Calculated elastic constant C44 and longitudinal speed of sound of crystals that contain lead

We consider 8 crystals that contain lead. Their elastic constant C44 and longitudinal speed of sound, given in the table, are results of SevenNet-0 calculations carried out in SevenNet 0.13.0.

```
crystal     structure  C44 (GPa)  longitudinal speed of sound (km/s)
Ni3SnPbS2        R-3m      24.57                               3.275
TiPbSeO2       P4/mmm      25.20                               5.008
Ba2TiPbO6        P4mm      62.21                               5.121
HfFePb          P-62m      15.94                               3.327
CsLaPb2O6      P4/mmm      45.08                               4.694
PbSe        rock salt      10.10                               2.896
LaCeCd3Pb3      P-4m2      22.48                               2.852
Ca6SnPbO2       Fm-3m      33.56                               4.472
```

A higher longitudinal speed of sound is generally accompanied by a higher elastic constant C44 in this table. The tendency does not hold in every case. Compare TiPbSeO2 and CsLaPb2O6: the former has the higher longitudinal speed of sound (5.008 km/s against 4.694 km/s), but its elastic constant C44 is lower (25.20 GPa against 45.08 GPa).